The following table summarises the minimum direct gap, ionisation energy and electron affinity obtained so far for 8 films that contain sodium. Every value comes from a calculation with HSE06, run in VASP 6.6.1. The geometries entering these calculations come from an earlier relaxation with PBEsol.

```json
[
  {"crystal": "Na3Bi(0001)", "crystal structure": "P6_3/mmc", "film": "4.8 Å", "minimum direct gap (eV)": 0.6, "ionisation energy (eV)": 2.974, "electron affinity (eV)": 2.39},
  {"crystal": "NaLi9O5(311)", "crystal structure": "–", "film": "14 Å, Na at the surface", "minimum direct gap (eV)": 2.5, "ionisation energy (eV)": 3.478, "electron affinity (eV)": 1.09},
  {"crystal": "Na2LiBi(10-10)", "crystal structure": "–", "film": "9 Å, Li at the surface", "minimum direct gap (eV)": 0.3, "ionisation energy (eV)": 3.619, "electron affinity (eV)": 3.29},
  {"crystal": "NaSnN(11-20)", "crystal structure": "P6_3mc", "film": "10.0 Å", "minimum direct gap (eV)": 1.3, "ionisation energy (eV)": 3.879, "electron affinity (eV)": 2.56},
  {"crystal": "NaBiS2(11-20)", "crystal structure": "R-3m", "film": "8.1 Å", "minimum direct gap (eV)": 2.7, "ionisation energy (eV)": 5.234, "electron affinity (eV)": 2.69},
  {"crystal": "NaBH4(001)", "crystal structure": "P4_2/nmc", "film": "11.6 Å", "minimum direct gap (eV)": 6.9, "ionisation energy (eV)": 7.701, "electron affinity (eV)": 0.78},
  {"crystal": "KNaCl2(001)", "crystal structure": "–", "film": "12 Å, Na at the surface", "minimum direct gap (eV)": 6.0, "ionisation energy (eV)": 7.742, "electron affinity (eV)": 1.79},
  {"crystal": "NaAsF6(001)", "crystal structure": "Fm-3m", "film": "8.1 Å", "minimum direct gap (eV)": 7.7, "ionisation energy (eV)": 11.707, "electron affinity (eV)": 3.99}
]
```

Among these crystals, NaAsF6(001) has the highest ionisation energy, at 11.707 eV, while Na3Bi(0001) has the lowest, at 2.974 eV. In most cases, the crystals whose minimum direct gap is larger are also those whose ionisation energy is higher. Against this trend, Na3Bi(0001) combines a larger minimum direct gap than Na2LiBi(10-10) (0.6 eV versus 0.3 eV) with an ionisation energy that is lower (2.974 eV versus 3.619 eV).